We calculated the minimum direct gap and maximum atomic spin moment of 8 crystals of three elements with PBEsol, using CP2K. The values are collected below. Before these calculations, all structures had been relaxed with r2SCAN.

```
crystal  structure  minimum direct gap (eV)  max. spin moment of an atom (μB)
MnCO3         R-3c                      2.5                             4.813
MnSiO3         R-3                      2.5                             4.740
ZrMnO3         R-3                      2.3                             4.783
TiMnO3         R-3                      1.6                             4.646
MgMnO2      P2_1/m                      1.4                             4.714
MnGeO3         R-3                      1.2                             4.782
CsFeS2        Immm                      1.1                             3.090
MnSnO3         R-3                      0.2                             4.809
```

The maximum atomic spin moment is largest for MnCO3 and smallest for CsFeS2, with values of 4.813 μB and 3.090 μB. No clear trend connects the maximum atomic spin moment with the minimum direct gap here. The series MnSiO3 4.740 μB, MnGeO3 4.782 μB, MnSnO3 4.809 μB shows the maximum atomic spin moment increasing with each heavier element of the group.